### Calculated elastic constant C13, band gap, elastic constant C44 and density of crystals that contain gallium

Listed below are 9 crystals that contain gallium with their elastic constant C13, band gap, elastic constant C44 and density, calculated in VASP at the PBEsol level.

```
crystal            C13 (GPa)  band gap (eV)  C44 (GPa)  density (g/cm³)
Al3Ga2SbAs4 (R3m)       34.0            0.0       32.4             4.43
ZnGaNi2 (P4/mmm)       169.5            0.0      111.6             8.97
Ga4InSbAs4 (R3m)        32.0            0.0       31.0             5.42
Ti3Ga (P6_3/mmc)        72.3            0.0       60.5             5.65
SrGa2Cd2 (I4/mmm)       38.8            0.0       35.6             6.60
GaB2PN2 (I-4m2)        135.6            0.8      196.9             4.36
Ga3In2P5 (R3m)          39.8            0.8       36.4             4.45
GaAl3As4 (R3m)          36.8            1.2       35.5             4.09
Ga5AsP4 (I-4)           57.9            1.4       65.0             4.42
```

The elastic constant C13 ranges from 32.0 GPa for Ga4InSbAs4 to 169.5 GPa for ZnGaNi2. Across the table, the elastic constant C44 mostly increases with the elastic constant C13. ZnGaNi2 and GaB2PN2 depart from this tendency. The elastic constant C13 of ZnGaNi2 is higher (169.5 GPa against 135.6 GPa), but its elastic constant C44 is lower (111.6 GPa against 196.9 GPa). Splitting the table gives 4 crystals that contain arsenic, with a mean elastic constant C13 of 40.2 GPa. The other crystals average 91.2 GPa.

The band gaps here come from PBEsol, which usually underestimates them compared with measurement.